GPAW calculations with PBEsol gave the density and formation energy of the 10 crystals that contain chlorine tabulated below. Mean atomic mass is derived from composition and is not a calculated result.

```
crystal            structure  density (g/cm³)  mean atomic mass (u)  formation energy (eV/atom)
CrCl2                   Pnn2            3.200                  41.0                       -0.95
LuYCl2F4              I4/mmm            3.587                  51.3                       -3.46
KCdCl3      cubic perovskite            3.150                  51.6                       -1.47
Sc2Br3Cl3                 Pm            3.091                  54.5                       -1.99
Cs2AlCuCl6             P-3m1            3.617                  56.9                       -1.60
KInBrCl                 P4mm            4.008                  67.3                       -1.29
Cs2CdSnCl6            P4/mmm            3.817                  71.0                       -1.52
PbSbClO2                Cmcm            7.190                  79.3                       -1.35
InAuAsCl                 R3m            6.292                 105.5                       -0.16
Pt2NCl                 P-4m2           12.152                 109.9                        0.30
```

Where the density is higher, the mean atomic mass is mostly higher as well. CrCl2 is an exception: its density is higher than that of Sc2Br3Cl3 (3.200 g/cm³ against 3.091 g/cm³), yet its mean atomic mass is lower (41.0 u against 54.5 u). The lower density of Sc2Br3Cl3 follows from its volume per atom, 29.27 Å³ against 21.26 Å³ for CrCl2, which outweighs its heavier atoms. Pt2NCl has the highest density in the table (12.152 g/cm³), Sc2Br3Cl3 the lowest density (3.091 g/cm³).